Data on crystals of space group Pm: lattice parameter c and entropy at 298 K

All lattice parameter c and entropy at 298 K values for the 9 crystals of space group Pm below were calculated in UPET 0.3.1 at the PET-OMAD-S level.

| crystal | c (Å) | entropy at 298 K (J/(K·mol of atoms)) |
|---|---|---|
| Al3InN4 | 5.592 | 13 |
| Al3InP4 | 6.817 | 24 |
| GaAl3As4 | 6.933 | 30 |
| Al3InAs4 | 7.064 | 31 |
| SrCa3Br2N2 | 7.269 | 31 |
| Sr3CaBr2N2 | 7.506 | 34 |
| Al3GaSb4 | 7.501 | 35 |
| BaSr3Br2N2 | 7.773 | 38 |
| Ba3SrBr2N2 | 8.054 | 42 |

In general, a higher entropy at 298 K goes along with a larger lattice parameter c in this set. Al3GaSb4 and Sr3CaBr2N2 go against this: Al3GaSb4 has the higher entropy at 298 K of the two (35 J/(K·mol of atoms) against 34 J/(K·mol of atoms)), yet its lattice parameter c is smaller (7.501 Å against 7.506 Å).